# Calculated density of states near the Fermi level, surface energy and maximum atomic spin moment of films that contain silicon

We calculated the density of states near the Fermi level, surface energy and maximum atomic spin moment of 14 films that contain silicon. The method was PBEsol, and the program was VASP 6.6.1.

| crystal | crystal structure | film | DOS within 0.2 eV of the Fermi level (states/eV per atom) | surface energy (J/m²) | max. spin moment of an atom (μB) |
|---|---|---|---|---|---|
| HfCoSi(110) | half-Heusler | 6.1 Å | 0.896 | 2.04 | 0.000 |
| LaMn2Si2(101) | I4/mmm | 7.4 Å | 0.852 | 1.86 | 2.656 |
| Fe2NiSi(110) | F-43m | 5.9 Å | 0.827 | 2.21 | 2.807 |
| MnCo2Si(110) | Heusler | 7.9 Å | 0.702 | 2.49 | 3.356 |
| Fe2SiGe(010) | Pmn2_1 | 16.5 Å | 0.782 | 2.27 | 2.086 |
| LaFeSi(100) | P4/nmm | 4.0 Å | 0.448 | 1.42 | 1.219 |
| ThFe2Si2(100) | I4/mmm | 4.0 Å | 0.734 | 2.24 | 0.985 |
| Co2Si(100) | Pnma | 4.8 Å | 1.155 | 2.51 | 1.382 |
| ZrFe2Si2(100) | I4/mmm | 5.7 Å | 1.074 | 2.93 | 1.325 |
| ZrCoNiSi2(100) | I-4m2 | 7.4 Å | 0.833 | 2.60 | 0.000 |
| Mn2CdSi(110) | P4/mmm | 5.8 Å | 0.855 | 1.55 | 2.917 |
| ThCo2Si2(100) | I4/mmm | 8.0 Å | 0.579 | 1.96 | 0.000 |
| PrMnCoSi2(100) | I-4m2 | 4.0 Å | 2.202 | 1.94 | 3.186 |
| CrCoSi2(001) | P2_1 | 9.0 Å | 0.632 | 2.50 | 2.685 |

- Compare Fe2NiSi(110) with ZrCoNiSi2(100). Their density of states near the Fermi level is close, 0.827 states/eV per atom and 0.833 states/eV per atom. But the maximum atomic spin moment is 2.807 μB for Fe2NiSi(110) and 0.000 μB for ZrCoNiSi2(100).
- The maximum atomic spin moment does not follow the density of states near the Fermi level in any clear way here.
- The maximum atomic spin moment averages 3.029 μB over the 4 crystals that contain manganese. Over the other crystals it averages 1.249 μB.